The table lists the elastic constant C33, elastic constant C13 and minimum direct gap of 11 crystals that contain gallium, calculated with r2SCAN+rVV10 in the unnamed plane-wave code.

```
crystal,C33 (GPa),C13 (GPa),minimum direct gap (eV)
GaBO3 (R-3c),302.3,117.38,5.104
GaAlN2 (P-4m2),293.7,160.63,3.371
AlGa5N6 (P3m1),406.2,99.66,2.615
GaAlP2 (P3m1),196.1,41.24,2.059
GaN (P-6m2),36.6,24.92,2.055
YGaInN3 (P3m1),370.2,99.39,1.870
YGa2N3 (P-3m1),425.7,98.00,1.803
GaAlAs2 (P-4m2),118.1,55.21,1.572
GaP (P6_3/mmc),17.6,1.39,1.176
GaInP2 (P3m1),171.2,38.55,1.055
GaAlSb2 (P-4m2),87.8,41.08,0.905
```

Crystals with a higher elastic constant C13 tend to have a larger minimum direct gap, although not without exception. GaAlAs2 and GaN do not follow this trend. GaAlAs2 has the higher elastic constant C13 (55.21 GPa against 24.92 GPa), but its minimum direct gap is smaller (1.572 eV against 2.055 eV). GaBO3 has the largest minimum direct gap of all entries, 5.104 eV, while GaAlSb2 has the smallest minimum direct gap, 0.905 eV.